For 16 films that contain oxygen, the work function and density of states near the Fermi level below were calculated with LDA in SIESTA. Structures: relaxed with PBE before the calculations reported here.

| crystal | crystal structure | film | work function (eV) | DOS within 0.2 eV of the Fermi level (states/eV per atom) |
|---|---|---|---|---|
| Ti2O3(0001) | R-3c | 7.0 Å | 2.76 | 1.24 |
| NbO2(100) | C2/m | 18.5 Å | 3.16 | 0.32 |
| HfWO4(010) | Cmmm | 14.0 Å | 3.92 | 0.70 |
| Nb2CO(11-20) | P-6m2 | 9.0 Å | 3.96 | 0.65 |
| TaNb3O8(010) | Cmmm | 10.5 Å | 4.18 | 0.44 |
| TaVO4(100) | Cmmm | 9.9 Å | 4.54 | 0.42 |
| TiTaO4(010) | Cmmm | 10.2 Å | 4.60 | 0.52 |
| Hf3WO8(100) | Cmmm | 6.8 Å | 4.68 | 0.42 |
| Fe2NiNO(110) | I4mm | 7.9 Å | 4.71 | 1.04 |
| Li2CrO3(010) | Cc | 12.7 Å | 4.97 | 0.39 |
| CoPdSeO(11-20) | R3m | 4.8 Å | 5.17 | 1.15 |
| TaWO4(010) | Cmmm | 3.6 Å | 5.40 | 0.56 |
| Ca3Cu2Cl2O4(101) | I4/mmm | 3.8 Å | 5.52 | 0.31 |
| VO2(100) | P4_2/mnm | 11.5 Å | 5.96 | 0.53 |
| IrO2(100) | rutile | 11.4 Å | 6.28 | 0.81 |
| PtIrO4(100) | P-42_1m | 6.9 Å | 6.80 | 0.83 |

The highest density of states near the Fermi level belongs to Ti2O3(0001), at 1.24 states/eV per atom, and the lowest density of states near the Fermi level to Ca3Cu2Cl2O4(101), at 0.31 states/eV per atom. Here the density of states near the Fermi level does not follow the work function in any clear pattern. Compare Hf3WO8(100) (work function 4.68 eV, density of states near the Fermi level 0.42 states/eV per atom) with Fe2NiNO(110) (work function 4.71 eV, density of states near the Fermi level 1.04 states/eV per atom): close in work function, clearly apart in density of states near the Fermi level.